This table holds calculated formation energy and band gap for 15 crystals that contain oxygen. The calculations used PBEsol and were run in GPAW. The mean atomic mass is not a calculated result. It follows from the formula.

| crystal | structure | formation energy (eV/atom) | band gap (eV) | mean atomic mass (u) |
|---|---|---|---|---|
| ZrHf2SiO8 | Amm2 | -3.13 | 3.418 | 50.36 |
| Na2CaV4O12 | P4/nbm | -2.44 | 2.803 | 25.36 |
| CaHfMoO6 | P312 | -2.77 | 2.612 | 45.61 |
| Na2ZrMoO6 | R3 | -2.44 | 2.080 | 32.91 |
| SrSnO3 | Pnma | -2.33 | 2.034 | 50.87 |
| MgZrAl2O6 | P4/mmm | -2.72 | 1.939 | 26.55 |
| KTi2BiO6 | P4/mmm | -2.45 | 1.879 | 43.98 |
| Ba2NbAlO6 | P4/mmm | -2.98 | 0.323 | 49.05 |
| Ba2Ca2CdPd3O8 | P4/mmm | -1.63 | 0.000 | 57.15 |
| BaPdPb2O4 | I4/mmm | -1.14 | 0.000 | 90.27 |
| Cd3SnO | Pm-3m | -0.15 | 0.000 | 94.39 |
| InBiOF5 | C2/m | -2.03 | 0.000 | 54.35 |
| Ba2LaCu3O7 | Pmmm | -1.84 | 0.000 | 55.09 |
| BaY2NiO5 | Immm | -2.77 | 0.000 | 50.43 |
| HfRuSn2O6 | C2/m | -1.72 | 0.000 | 61.30 |

In most cases, the crystal with the higher mean atomic mass has the smaller band gap. The tendency does not hold for ZrHf2SiO8 and MgZrAl2O6. Here ZrHf2SiO8 has the higher mean atomic mass, 50.36 u against 26.55 u, but a larger band gap, 3.418 eV against 1.939 eV. The mean atomic mass is 50.36 u for ZrHf2SiO8 and 50.87 u for SrSnO3, almost equal. The band gap, however, is 3.418 eV and 2.034 eV. The mean band gap is 2.479 eV for crystals that contain zirconium, of which there are 3. For the rest it is 0.804 eV.